### Elastic constant C33, elastic constant C12 and shear modulus of crystals that contain zirconium

Using MACE with MACE-MPA-0, we calculated the elastic constant C33, elastic constant C12 and shear modulus of 9 crystals that contain zirconium. The table summarises these values.

<table>
<tr><th>crystal</th><th>structure</th><th>C33 (GPa)</th><th>C12 (GPa)</th><th>shear modulus (GPa)</th></tr>
<tr><td>Ba3Zr2HfO9</td><td>P4/mmm</td><td>290.20</td><td>84</td><td>89.0</td></tr>
<tr><td>Zr3Ti4N7</td><td>R3m</td><td>425.52</td><td>155</td><td>137.8</td></tr>
<tr><td>Zr2NbO6</td><td>P-3m1</td><td>310.41</td><td>162</td><td>86.6</td></tr>
<tr><td>ZrNbCN</td><td>P4/nmm</td><td>472.91</td><td>243</td><td>149.9</td></tr>
<tr><td>ZrTi2Si2</td><td>I4/mmm</td><td>269.61</td><td>140</td><td>42.5</td></tr>
<tr><td>EuZrSO2</td><td>P4/mmm</td><td>81.90</td><td>83</td><td>46.3</td></tr>
<tr><td>YZrN2</td><td>R-3m</td><td>361.41</td><td>100</td><td>134.2</td></tr>
<tr><td>ZrHfN2</td><td>P-6m2</td><td>507.33</td><td>139</td><td>150.2</td></tr>
<tr><td>Zr2VN3</td><td>P-3m1</td><td>356.76</td><td>152</td><td>112.6</td></tr>
</table>

- Among these crystals, ZrHfN2 has the highest shear modulus, at 150.2 GPa, and ZrTi2Si2 the lowest shear modulus, at 42.5 GPa.
- Crystals with a higher elastic constant C33 mostly have a higher shear modulus as well, although this is a tendency rather than a strict rule.
- Compare Zr2NbO6 with Ba3Zr2HfO9. Although the elastic constant C33 of Zr2NbO6 (310.41 GPa) is higher than that of Ba3Zr2HfO9 (290.20 GPa), the shear modulus of Zr2NbO6 (86.6 GPa) is lower than that of Ba3Zr2HfO9 (89.0 GPa).